Table 1 lists the density, mean nearest-neighbour distance and Fermi velocity of 14 crystals of two elements. I calculated all values with PBE in GPAW.

| crystal | structure | density (g/cm³) | mean nearest-neighbour distance (Å) | mean Fermi velocity (×10⁵ m/s) |
|---|---|---|---|---|
| MoC | zinc blende | 7.0 | 2.026 | 3.63 |
| InSb | P4/mmm | 7.0 | 3.328 | 9.44 |
| TlSe | rock salt | 8.4 | 3.031 | 7.48 |
| CuRh3 | P-6m2 | 11.2 | 2.673 | 2.97 |
| GePb3 | P-4m2 | 7.6 | 2.872 | 6.24 |
| TaSn | P-3m1 | 10.1 | 2.774 | 3.81 |
| CoN | zinc blende | 6.3 | 1.845 | 4.83 |
| MoSi2 | fluorite | 5.0 | 2.538 | 4.19 |
| TaAg | Cmmm | 13.4 | 2.762 | 5.54 |
| Ir3Mo | P-6m2 | 19.0 | 2.717 | 4.52 |
| AlNi | P4/mmm | 5.9 | 2.507 | 7.24 |
| SnAs | rock salt | 6.6 | 2.896 | 13.90 |
| GaSb | Immm | 6.7 | 2.879 | 12.23 |
| AlIn | P4/mmm | 5.3 | 3.111 | 14.47 |

The Fermi velocity ranges from 2.97 ×10⁵ m/s for CuRh3 to 14.47 ×10⁵ m/s for AlIn. The Fermi velocity and the mean nearest-neighbour distance broadly go together in this table. A higher Fermi velocity usually comes with a larger mean nearest-neighbour distance. I find a departure from this tendency in AlNi and TaSn. The Fermi velocity is 7.24 ×10⁵ m/s for AlNi and 3.81 ×10⁵ m/s for TaSn, so it is higher for AlNi, yet the mean nearest-neighbour distance of AlNi, 2.507 Å, is smaller than the 2.774 Å of TaSn. The 3 crystals that contain molybdenum have a mean Fermi velocity of 4.11 ×10⁵ m/s, compared with 8.01 ×10⁵ m/s for the remaining ones.